For 15 crystals of space group P2, the band gap and formation energy were calculated with PBEsol using GPAW 26.7.0, and the results are collected in the following table. The mean atomic mass listed in the table is obtained from the formula, not from the calculations.

<table>
<tr><th>crystal</th><th>band gap (eV)</th><th>formation energy (eV/atom)</th><th>mean atomic mass (u)</th></tr>
<tr><td>SiCO4</td><td>6.486</td><td>-1.8250</td><td>17</td></tr>
<tr><td>SnCO4</td><td>1.778</td><td>-1.2302</td><td>32</td></tr>
<tr><td>KNa5Sb2O8</td><td>2.269</td><td>-1.6860</td><td>33</td></tr>
<tr><td>ZrGePbO6</td><td>2.230</td><td>-1.7537</td><td>52</td></tr>
<tr><td>AlCuMo2Se8</td><td>0.000</td><td>-0.3095</td><td>76</td></tr>
<tr><td>TiTaVSi6</td><td>0.000</td><td>-0.6031</td><td>50</td></tr>
<tr><td>AgAuSn6Bi2</td><td>0.000</td><td>-0.0387</td><td>144</td></tr>
<tr><td>AuPdSn6Bi2</td><td>0.000</td><td>-0.1700</td><td>143</td></tr>
<tr><td>YScTa2O8</td><td>4.123</td><td>-3.2693</td><td>52</td></tr>
<tr><td>Ti2Al5Pt</td><td>0.000</td><td>-0.3966</td><td>53</td></tr>
<tr><td>SiGeSnPbO8</td><td>0.960</td><td>-1.6630</td><td>46</td></tr>
<tr><td>HfTiTa2Si8</td><td>0.000</td><td>-0.5902</td><td>68</td></tr>
<tr><td>InAu9Sn2</td><td>0.000</td><td>-0.0886</td><td>177</td></tr>
<tr><td>La2TaNbO8</td><td>3.514</td><td>-3.2502</td><td>57</td></tr>
<tr><td>ZrHfMoSi6</td><td>0.000</td><td>-0.5925</td><td>59</td></tr>
</table>

On the whole, the formation energy runs against the band gap, with crystals of larger band gap mostly showing a lower formation energy. A counterexample is provided by SiCO4, whose band gap of 6.486 eV is larger than the 4.123 eV of YScTa2O8, while its formation energy of -1.8250 eV/atom is higher than that of YScTa2O8, which is -3.2693 eV/atom.